### Computed Fermi velocity and density of states near the Fermi level of crystals that contain nitrogen

This table holds the Fermi velocity and density of states near the Fermi level that I calculated for 11 crystals that contain nitrogen. The calculations were done with r2SCAN in VASP. I took the crystal structures from a previous relaxation with PBEsol. The mean atomic mass is not a result of the calculations. It follows directly from the formula.

```
crystal,structure,mean Fermi velocity (×10⁵ m/s),DOS within 0.2 eV of the Fermi level (states/eV per atom),mean atomic mass (u)
TiCrN2,P4/mmm,6.237,0.292,31.97
MnN,wurtzite,4.052,0.504,34.47
FeCoN2,P-4m2,3.287,0.620,35.70
TiMoN2,P4/mmm,5.554,0.551,42.96
ZrNbN2,P-6m2,4.327,0.375,53.04
ZrNbN2,Pmm2,3.421,0.511,53.04
HfSiCN,R3m,6.791,0.243,58.15
TiWN2,P4/mmm,6.524,0.490,64.93
In2SbN,R3m,5.451,0.310,91.35
HfN,rock salt,11.241,0.291,96.25
HfWN2,P4/mmm,6.113,0.492,97.59
```

The Fermi velocity and the density of states near the Fermi level tend to move in opposite directions: a higher Fermi velocity usually comes with a lower density of states near the Fermi level. This does not hold for TiMoN2 and MnN. Although TiMoN2 has the higher Fermi velocity (5.554 ×10⁵ m/s against 4.052 ×10⁵ m/s), its density of states near the Fermi level of 0.551 states/eV per atom is higher than that of MnN, 0.504 states/eV per atom. Another exception concerns TiWN2 and In2SbN: TiWN2 has the higher Fermi velocity (6.524 ×10⁵ m/s against 5.451 ×10⁵ m/s), yet its density of states near the Fermi level is higher than that of In2SbN (0.490 states/eV per atom against 0.310 states/eV per atom).